### Point defects in crystals that contain indium, calculated change in volume per atom and distance to the site's neighbours

This table holds calculated change in volume per atom and distance to the site's neighbours for 10 point defects in crystals that contain indium. The method was r2SCAN+D3(BJ), and the program was VASP.

| crystal | crystal structure | defect | change in volume (%) | mean distance to neighbours (Å) |
|---|---|---|---|---|
| Ga2In2TeSe3 | P3m1 | 16.7% Cl | -1.53 | 2.8176 |
| ZnIn2S4 | R3m | 6.25% Sb | 1.62 | 2.8826 |
| InBrO | Pmmn | 12.5% S | -0.78 | 2.5763 |
| Mg2In | P-62m | 16.7% Au | -3.97 | 3.0274 |
| InSe | P6_3/mmc | Si-doped, cell of 32 atoms | -1.26 | 2.4258 |
| Ga3InTe4 | P3m1 | 16.7% Si | -0.19 | 2.5666 |
| Al5InAs6 | P-3m1 | Si-doped, cell of 36 atoms | -0.09 | 2.6032 |
| InBSbN | P3m1 | 25% Si, −1.2% biaxial strain in the (0001) plane | 4.04 | 1.9409 |
| GaIn3Se4 | P3m1 | Hg-doped, cell of 32 atoms | 0.06 | 2.7057 |
| Ga2In2Te3S | P3m1 | 25% Mg | -1.63 | 2.5510 |

Top of the range in change in volume per atom: InBSbN with 25% Si, 4.04 %. Bottom: Mg2In with 16.7% Au, -3.97 %. No clear trend links the distance to the site's neighbours to the change in volume per atom here.